## Calculated values of band gap, elastic constant C12, Poisson's ratio and Debye temperature for crystals that contain strontium

For 12 crystals that contain strontium, the band gap, elastic constant C12, Poisson's ratio and Debye temperature were calculated with PBEsol using Quantum ESPRESSO, and the results are given in the table.

| crystal | structure | band gap (eV) | C12 (GPa) | Poisson's ratio | elastic Debye temperature (K) |
|---|---|---|---|---|---|
| SrAuSb | P6_3/mmc | 0.0 | 63 | 0.26 | 213 |
| CsSrH3 | cubic perovskite | 2.5 | 7 | 0.20 | 251 |
| Sr2IN | R-3m | 1.8 | 30 | 0.25 | 263 |
| Sr2ClF3 | R3m | 5.9 | 33 | 0.31 | 276 |
| Sr3BiN | Pm-3m | 0.2 | 20 | 0.17 | 284 |
| SrRh2 | cubic Laves | 0.0 | 100 | 0.34 | 286 |
| SrGaSnH | P3m1 | 0.4 | 30 | 0.19 | 297 |
| SrCa2Se3 | P-3m1 | 1.9 | 26 | 0.23 | 307 |
| SrCa2S3 | P-3m1 | 2.2 | 30 | 0.23 | 408 |
| K2SrSb2O7 | I4/mmm | 0.5 | 43 | 0.26 | 445 |
| SrTaO3 | cubic perovskite | 0.0 | 91 | 0.31 | 460 |
| SrZn2N2 | P-3m1 | 0.6 | 58 | 0.22 | 512 |

In most cases, the elastic constant C12 is higher where the Poisson's ratio is higher. An exception to this tendency is provided by Sr2IN and SrZn2N2: Sr2IN has the higher Poisson's ratio of the two (0.25 against 0.22), yet its elastic constant C12 (30 GPa) is lower than that of SrZn2N2 (58 GPa). The elastic constant C12 is highest for SrRh2 (100 GPa) and lowest for CsSrH3 (7 GPa).